### Calculated Young's modulus, refractive index and volume per atom of crystals that contain chlorine

The table below lists the Young's modulus, refractive index and volume per atom of 6 crystals that contain chlorine, as calculated with LDA in the unnamed code.

```
crystal        Young's modulus (GPa)  long-wavelength refractive index  volume per atom (Å³)
ZrPCl (P3m1)                    54.9                             3.299                22.014
Sr4ICl7 (Pm)                    44.9                             1.924                24.806
Pb4ICl7 (Pm)                    35.7                             2.473                25.364
Ba4ICl7 (Pm)                    40.7                             1.927                28.208
Ba4I5Cl3 (Pm)                   33.1                             2.062                34.710
Ba4I7Cl (Pm)                    27.7                             2.162                36.942
```

The largest volume per atom in the table belongs to Ba4I7Cl, at 36.942 Å³, and the smallest to ZrPCl, at 22.014 Å³. On the whole, the volume per atom is smaller where the Young's modulus is higher, though the tendency is not without exceptions. An exception is Ba4ICl7: its Young's modulus is higher than that of Pb4ICl7 (40.7 GPa against 35.7 GPa), yet its volume per atom is larger (28.208 Å³ against 25.364 Å³). The 3 crystals that contain barium have a mean volume per atom of 33.287 Å³, the others one of 24.061 Å³.